This table covers 10 crystals of space group R3m. The effective electron mass and mean nearest-neighbour distance shown for each were computed with PBE+D3(BJ), and the runs were done in VASP 6.6.1.

```
crystal,electron mass (mₑ),mean nearest-neighbour distance (Å)
LiBiNF,0.663,2.15
AgAuCl2O8,0.502,1.60
GaS,0.432,2.34
Al2PBr,0.419,2.49
AgAsNF,0.334,2.22
GePbAsP,0.332,2.44
BaSiN2,0.242,1.93
BiSbTeS2,0.156,2.80
Ga2In2Se3S,0.098,2.54
AlGaSbAs,0.083,2.51
```

In this table, BiSbTeS2 has the largest mean nearest-neighbour distance, at 2.80 Å, and AgAuCl2O8 the smallest, at 1.60 Å. The effective electron mass and the mean nearest-neighbour distance tend to move in opposite directions, so a larger effective electron mass usually comes with a smaller mean nearest-neighbour distance. The trend does not hold for GaS and BaSiN2. With 0.432 mₑ against 0.242 mₑ, GaS has the larger effective electron mass, and still its mean nearest-neighbour distance, at 2.34 Å, is larger than that of BaSiN2, at 1.93 Å. A second exception is BiSbTeS2 against AlGaSbAs: BiSbTeS2 has the larger effective electron mass (0.156 mₑ against 0.083 mₑ), yet its mean nearest-neighbour distance of 2.80 Å is larger than the 2.51 Å of AlGaSbAs.